## Films that contain phosphorus: band gap and electron affinity

Included here are 15 films that contain phosphorus, each with its band gap and electron affinity. The calculations were carried out in CP2K at the PBE level. Structures were taken as relaxed with PBEsol prior to the calculations reported here.

| crystal | crystal structure | film | band gap (eV) | electron affinity (eV) |
|---|---|---|---|---|
| In2AsP(11-20) | R3m | 4.2 Å | 1.68 | 3.63 |
| In3SbAsP(11-20) | P3m1 | 4.4 Å | 1.50 | 3.63 |
| Al3Ga2P4N(010) | Cm | 7.4 Å | 1.50 | 4.15 |
| Al2In3P5(100) | I-4m2 | 8.1 Å | 1.23 | 4.13 |
| AlBP2(11-20) | P3m1 | 7.0 Å | 1.22 | 4.16 |
| AlGa3As2P2(010) | Cm | 7.9 Å | 1.15 | 4.15 |
| Al2AsP(11-20) | P3m1 | 5.9 Å | 1.08 | 4.60 |
| Ga2AsP(010) | Cm | 5.9 Å | 0.95 | 4.51 |
| Al2PN(11-20) | R3m | 5.2 Å | 0.80 | 4.51 |
| CaCuP(11-20) | P6_3/mmc | 6.0 Å | 0.52 | 3.63 |
| GaAlP2(11-20) | R3m | 5.8 Å | 0.46 | 5.11 |
| LiCrPBr(11-20) | P3m1 | 7.0 Å | 0.34 | 4.33 |
| Al4AsP3(010) | Cm | 5.9 Å | 0.31 | 5.15 |
| Al3As2P(11-20) | P3m1 | 5.9 Å | 0.28 | 5.22 |
| Al2GaAs2P(100) | Imm2 | 5.9 Å | 0.27 | 5.05 |

Of the crystals in the table, 3 contain indium. Their mean electron affinity is 3.80 eV, whereas the others average 4.55 eV. Crystals with a larger electron affinity generally have a smaller band gap, although the pattern is not without exceptions. The trend does not hold for AlBP2(11-20) and CaCuP(11-20). Although AlBP2(11-20) has the larger electron affinity of the two (4.16 eV versus 3.63 eV), its band gap of 1.22 eV is larger than that of CaCuP(11-20) (0.52 eV).